Results table: mean nearest-neighbour distance, lattice parameter c and lattice parameter b of crystals of space group F222

The table below lists the mean nearest-neighbour distance, lattice parameter c and lattice parameter b of 8 crystals of space group F222, calculated with HSE06 in the unnamed plane-wave code.

<table>
<tr><th>crystal</th><th>mean nearest-neighbour distance (Å)</th><th>c (Å)</th><th>b (Å)</th></tr>
<tr><td>ZrTiSi2Ge2</td><td>2.6308</td><td>8.83</td><td>8.620</td></tr>
<tr><td>TiNbSi2Ge2</td><td>2.5690</td><td>8.66</td><td>8.489</td></tr>
<tr><td>TiWSi2Ge2</td><td>2.5166</td><td>8.60</td><td>8.506</td></tr>
<tr><td>TiNbSi4</td><td>2.5320</td><td>8.57</td><td>8.295</td></tr>
<tr><td>TiTaSi4</td><td>2.5298</td><td>8.57</td><td>8.293</td></tr>
<tr><td>TiVSi2Ge2</td><td>2.5234</td><td>8.50</td><td>8.284</td></tr>
<tr><td>TiMoSi4</td><td>2.4919</td><td>8.48</td><td>8.257</td></tr>
<tr><td>TiWSi4</td><td>2.4901</td><td>8.48</td><td>8.298</td></tr>
</table>

Of all entries, ZrTiSi2Ge2 has the largest mean nearest-neighbour distance at 2.6308 Å, while TiWSi4 has the smallest at 2.4901 Å. Mean nearest-neighbour distance and lattice parameter c tend to rise together here, with some exceptions. Against the tendency, TiNbSi4 shows a larger mean nearest-neighbour distance than TiWSi2Ge2 (2.5320 Å vs. 2.5166 Å), while its lattice parameter c is smaller (8.57 Å vs. 8.60 Å).